## Table of density and lattice parameter a for crystals with the bcc structure

For 6 crystals with the bcc structure, I computed the density and lattice parameter a with VASP 6.6.1 at the r2SCAN-L level, and the results are collected in the following table.

```
crystal	density (g/cm³)	a (Å)
Au	18.05	3.31
Pd	11.48	3.13
Rh	11.77	3.07
Ru	11.80	3.05
Ag	10.03	3.29
Mo	10.08	3.16
```

Sorting the crystals by lattice parameter a does not bring their densities into any recognizable pattern. Among these crystals, the lattice parameter a reaches its maximum of 3.31 Å for Au and its minimum of 3.05 Å for Ru.